The table below lists the maximum shift of a host atom and outward shift of the neighbours of 15 point defects in crystals that contain tellurium, all calculated with PBEsol in VASP.

```
crystal      crystal structure                                                    defect  max. shift of a host atom (Å)  mean outward shift of neighbours (Å)
ZnHg4Te5                   R3m                Te vacancy (site 3 of 5), cell of 29 atoms                           2.37                                  -0.2
Hg3Te2Se                  P3m1         Hg-on-Te antisite (site 2 of 2), cell of 24 atoms                           0.32                                   0.0
BiSb3Te6                     –  Sb-on-Te antisite (site 3 of 6), sheet, cell of 20 atoms                           0.13                                  -0.1
AlGaAg2Te4                 I-4                              Al vacancy, cell of 31 atoms                           0.24                                  -0.2
PdPtTe4                 P2_1/c                       Pd-on-Pt antisite, cell of 24 atoms                           0.02                                   0.0
Pb4TeSe2S                 Pmm2                        Te-on-S antisite, cell of 32 atoms                           0.23                                   0.1
CrGeTe3                      –                Te-on-Cr antisite, sheet, cell of 30 atoms                           0.28                                   0.3
HfTe3                        –                       Hf vacancy, sheet, cell of 31 atoms                           0.61                                  -0.1
PtSnTe2S2                   Cm         Sn-on-Te antisite (site 1 of 3), cell of 24 atoms                           0.34                                   0.0
Cd4HgTe3Se2               Imm2                Se vacancy (site 2 of 2), cell of 29 atoms                           0.84                                   0.0
Mg6Te2SeS3                Pmm2                Mg vacancy (site 5 of 6), cell of 23 atoms                           0.25                                   0.0
CaTeO4                  I4_1/a                               O vacancy, cell of 23 atoms                           0.29                                  -0.2
Cd2HgTeS2                 P3m1       Cd vacancy (next to 3 S and 1 Te), cell of 23 atoms                           0.34                                  -0.1
Zn2CdHg3Te6               P3m1                Zn vacancy (site 2 of 2), cell of 35 atoms                           0.40                                  -0.1
MgHgTeSe                  P3m1                       Se-on-Te antisite, cell of 36 atoms                           0.18                                  -0.2
```

The maximum shift of a host atom was largest for the Te vacancy in ZnHg4Te5 (2.37 Å) and smallest for the Pd-on-Pt antisite in PdPtTe4 (0.02 Å). No clear relation between the outward shift of the neighbours and the maximum shift of a host atom was seen in this table.